The table below lists the elastic constant C44, longitudinal speed of sound and shear modulus of 12 crystals of four elements, all calculated with PET-OMat-S in UPET.

| crystal | structure | C44 (GPa) | longitudinal speed of sound (km/s) | shear modulus (GPa) |
|---|---|---|---|---|
| MnFeCoNi | P4mm | 143.6 | 4.919 | 99 |
| CoCuSnBi | P3m1 | 45.4 | 3.623 | 35 |
| Be3Cd3TeS5 | P3m1 | 14.7 | 4.370 | 18 |
| Al2In5Sb2P5 | R3m | 24.8 | 4.527 | 28 |
| InNiAgPd | P3m1 | 43.2 | 3.778 | 26 |
| AlBPN | P3m1 | 65.0 | 9.940 | 103 |
| LaZnAuSb2 | P3m1 | 20.3 | 3.301 | 24 |
| TiTaWC3 | I4mm | 143.5 | 6.885 | 176 |
| BaHfAl4Au4 | P4mm | 22.2 | 3.345 | 21 |
| Mn2FeCuSb2 | R3m | 39.8 | 4.405 | 40 |
| Mn2Cd4Se3S3 | P3m1 | 13.3 | 3.874 | 15 |
| Ti6VC2N5 | R3m | 178.4 | 9.550 | 165 |

The elastic constant C44 ranges from 13.3 GPa for Mn2Cd4Se3S3 up to 178.4 GPa for Ti6VC2N5. As a rule of thumb, the shear modulus follows the elastic constant C44 here. A crystal whose elastic constant C44 is higher mostly has a shear modulus that is higher. Compare MnFeCoNi and AlBPN: the elastic constant C44 is higher for MnFeCoNi (143.6 GPa, against 65.0 GPa), while the shear modulus is lower (99 GPa, against 103 GPa). The crystals MnFeCoNi and TiTaWC3 have nearly the same elastic constant C44, 143.6 GPa and 143.5 GPa, yet their shear modulus differs clearly: 99 GPa against 176 GPa.